Films that contain tin, computed density of states near the Fermi level and work function

For 12 films that contain tin, the density of states near the Fermi level and work function were calculated with PBEsol using GPAW 26.7.0. The results are collected in the following table.

```
crystal,crystal structure,film,DOS within 0.2 eV of the Fermi level (states/eV per atom),work function (eV)
Ni2AuSn(001),Cmcm,6.5 Å,0.665,4.8
NiSnSb2(11-20),R3m,8.4 Å,0.604,4.2
CdNiSn2(10-10),–,"7 Å, Sn at the surface",0.576,4.2
NiAg2Sn(100),Pmn2_1,6.8 Å,0.567,4.7
SnBi(001),–,"10 Å, Sn at the surface",0.554,4.1
MnAl2ReSn2(001),P-4m2,6.1 Å,0.470,4.6
GeSn3C2(11-20),P3m1,5.6 Å,0.454,4.5
Cu2AuSn(10-10),–,"7 Å, Au at the surface",0.454,4.9
Ag2Pd3Sn(010),C2/m,8.3 Å,0.417,4.7
PtSn(10-10),NiAs type,10.7 Å,0.413,4.4
Li5Sn2(0001),R-3m,19.8 Å,0.353,3.5
SnGeSiC(11-20),R3m,9.3 Å,0.266,4.5
```

The largest work function in the table belongs to Cu2AuSn(10-10), at 4.9 eV. The smallest belongs to Li5Sn2(0001), at 3.5 eV. The work function and the density of states near the Fermi level do not appear to be related in any clear way here.